## Crystals that contain zinc, calculated formation energy, longitudinal speed of sound and Debye temperature

MACE 0.3.16 calculations with MACE-MPA-0+D3(BJ) give the formation energy, longitudinal speed of sound and Debye temperature listed here for 11 crystals that contain zinc.

```
crystal        structure  formation energy (eV/atom)  longitudinal speed of sound (km/s)  elastic Debye temperature (K)
ZnCdPbO4            Pmma                      -1.282                                 4.7                          308.4
Mg3Zn2CdO6          P3m1                      -2.114                                 6.1                          412.4
ZnSO4              F-43m                      -1.535                                 6.0                          255.7
Zn3CdO4             Amm2                      -1.411                                 5.0                          289.6
Zn3Cd2HgS6          P3m1                      -0.662                                 4.2                          233.0
Sr4MgZnB4O12        C2/m                      -2.895                                 6.3                          504.5
Zn3Cd5Se8             Cm                      -0.608                                 3.6                          188.2
Mg3ZnSiGeO8         P3m1                      -2.520                                 6.6                          497.8
MgZnSiO4      I2_12_12_1                      -2.600                                 6.4                          472.3
MgZnCdO3            P3m1                      -1.818                                 5.4                          337.2
Mg4Zn3O7             R3m                      -2.333                                 7.6                          662.0
```

Of all crystals here, Zn3Cd5Se8 has the highest formation energy and Sr4MgZnB4O12 the lowest. Crystals with a higher formation energy mostly have a lower Debye temperature. An exception: ZnCdPbO4 has a higher formation energy than ZnSO4 (-1.282 eV/atom against -1.535 eV/atom), while its Debye temperature is higher (308.4 K against 255.7 K). Mg4Zn3O7 is also an exception. Its formation energy is higher than that of MgZnSiO4 (-2.333 eV/atom against -2.600 eV/atom), yet its Debye temperature is higher (662.0 K against 472.3 K). Mean formation energy: -2.380 eV/atom for the 6 crystals that contain magnesium, -1.100 eV/atom for the rest.